Silver vacancies, calculated outward shift of the neighbours and maximum shift of a host atom

For 9 silver vacancies, the outward shift of the neighbours and maximum shift of a host atom below were calculated with r2SCAN using VASP.

\begin{tabular}{lrrrr}
\hline
crystal & crystal structure & defect & mean outward shift of neighbours (Å) & max. shift of a host atom (Å) \\
\hline
AgHF2 & R-3m & Ag vacancy, cell of 31 atoms & 0.250 & 0.32 \\
BaAgAs & P6\_3/mmc & Ag vacancy, cell of 23 atoms & 0.020 & 0.09 \\
SrAgAs & P6\_3/mmc & Ag vacancy, cell of 23 atoms & -0.029 & 0.09 \\
AlAg & P4/mmm & Ag vacancy (next to 8 Ag and 4 Al), cell of 23 atoms & -0.031 & 0.07 \\
Ag12Sn3Sb & Pmm2 & Ag vacancy (site 5 of 8), cell of 31 atoms & -0.035 & 0.08 \\
CdAg3 & P6\_3/mmc & Ag vacancy, cell of 23 atoms & -0.036 & 0.11 \\
LiAlAg2 & Heusler & Ag vacancy, cell of 31 atoms & -0.076 & 0.16 \\
InAgS2 & I-42d & Ag vacancy, cell of 31 atoms & -0.124 & 0.13 \\
CdAg2GeTe4 & I-4 & Ag vacancy (site 1 of 2), cell of 31 atoms & -0.250 & 0.28 \\
\hline
\end{tabular}

The largest outward shift of the neighbours belongs to the Ag vacancy in AgHF2 (0.250 Å), the smallest outward shift of the neighbours to the Ag vacancy in CdAg2GeTe4 (-0.250 Å). In this table, the maximum shift of a host atom does not follow the outward shift of the neighbours in any clear way.